We consider 12 point defects in crystals that contain indium. For each of them, density of states near the Fermi level, maximum shift of a host atom, defect formation energy and outward shift of the neighbours were calculated with PBEsol, using the unnamed plane-wave code.

```
crystal   crystal structure                                                             defect  DOS within 0.4 eV of the Fermi level (states/eV per atom)  max. shift of a host atom (Å)  defect formation energy (eV)  mean outward shift of neighbours (Å)
ScInCu             P6_3/mmc                                       Cu vacancy, cell of 35 atoms                                                        0.7                           0.18                         1.061                                −0.134
Mg2AlIn                P2/m  Al-on-Mg antisite (next to 4 Al, 2 In and 6 Mg), cell of 32 atoms                                                        0.4                           0.08                         0.257                                −0.039
LiLaIn6              P4/mmm               In vacancy (next to 8 In and 4 La), cell of 31 atoms                                                        0.5                           0.06                         0.894                                −0.028
YIn5Co               P4/mmm                                 In-on-Y antisite, cell of 28 atoms                                                        0.5                           0.08                         3.142                                −0.006
AlInSbN                P3m1                                In-on-Sb antisite, cell of 36 atoms                                                        0.2                           0.13                         0.577                                 0.001
GaInSb2                  Cm                                Sb-on-In antisite, cell of 36 atoms                                                        0.4                           0.08                         0.318                                 0.021
Nb15In                Pm-3m                  In-on-Nb antisite (site 2 of 4), cell of 32 atoms                                                        1.0                           0.12                        −0.148                                 0.032
GaInP2                 R-3m                                        P vacancy, cell of 27 atoms                                                        0.3                           0.23                        −0.205                                 0.171
In4As2PN                R3m                         In vacancy (next to 1 N), cell of 31 atoms                                                        0.3                           0.32                         3.981                                 0.213
InBiSbAs                R3m                                Bi-on-As antisite, cell of 28 atoms                                                        0.5                           0.28                        −0.053                                 0.218
InSnPBr                 R3m                                       Sn vacancy, cell of 27 atoms                                                        0.4                           0.23                         0.590                                 0.225
InBP2                  P3m1                          P vacancy (4-fold site), cell of 35 atoms                                                        0.2                           0.41                        −0.474                                 0.286
```

The largest maximum shift of a host atom in the table belongs to the P vacancy in InBP2, at 0.41 Å. The smallest belongs to the In vacancy in LiLaIn6, at 0.06 Å. The maximum shift of a host atom and the outward shift of the neighbours go roughly hand in hand here. A larger maximum shift of a host atom generally comes with a larger outward shift of the neighbours. An example against the trend is the Cu vacancy in ScInCu compared with the Sb-on-In antisite in GaInSb2. With 0.18 Å against 0.08 Å, the Cu vacancy in ScInCu has the larger maximum shift of a host atom. Its outward shift of the neighbours, however, is smaller: −0.134 Å against 0.021 Å. We find the same kind of exception for the In vacancy in In4As2PN and the Sn vacancy in InSnPBr. Here the In vacancy in In4As2PN has the larger maximum shift of a host atom, 0.32 Å compared with 0.23 Å. Its outward shift of the neighbours should then follow the tendency. Instead, the outward shift of the neighbours of the In vacancy in In4As2PN is smaller, at 0.213 Å compared with 0.225 Å for the Sn vacancy in InSnPBr. Consider only the 4 crystals that contain phosphorus. Their mean maximum shift of a host atom comes to 0.30 Å. The remaining crystals give a mean of 0.13 Å.

The defects have no net charge. Atoms removed or added are exchanged with the pure elements.